## Calculated values of minimum direct gap, ionisation energy and mean nearest-neighbour distance across sheets that contain sulfur

The table that follows reports the minimum direct gap, ionisation energy and mean nearest-neighbour distance of 11 sheets that contain sulfur, each calculated with PBE+D3(BJ) in GPAW.

```
crystal,form,minimum direct gap (eV),ionisation energy (eV),mean nearest-neighbour distance (Å)
HfS2,"turned 180°, S over S",1.89,6.34,2.54
MoS2,"turned 180°, S over Mo",1.73,5.44,2.40
SnS2,"turned 180°, S over Sn",1.69,6.73,2.58
ZrSn3S8,single layer,1.27,6.59,2.57
PtS2,2 layers,1.19,5.52,2.39
In2S3,"parallel, S over a deeper S",1.14,6.70,2.58
Bi4Te2Se3S,single layer,1.13,5.56,2.92
Zr2TiSe3S3,single layer,0.68,5.56,2.51
Bi2Se2S,2 layers,0.54,5.58,2.87
Hf2Se3S,3 layers,0.50,5.58,2.60
Bi2Te2S,3 layers,0.43,5.01,3.01
```

- Crystals with a larger mean nearest-neighbour distance tend to have a smaller minimum direct gap.
- Compare SnS2 with Zr2TiSe3S3. The mean nearest-neighbour distance is larger for SnS2 (2.58 Å against 2.51 Å), but the minimum direct gap of SnS2 is larger (1.69 eV against 0.68 eV).
- The largest mean nearest-neighbour distance in the table belongs to Bi2Te2S (3.01 Å), and the smallest belongs to PtS2 (2.39 Å).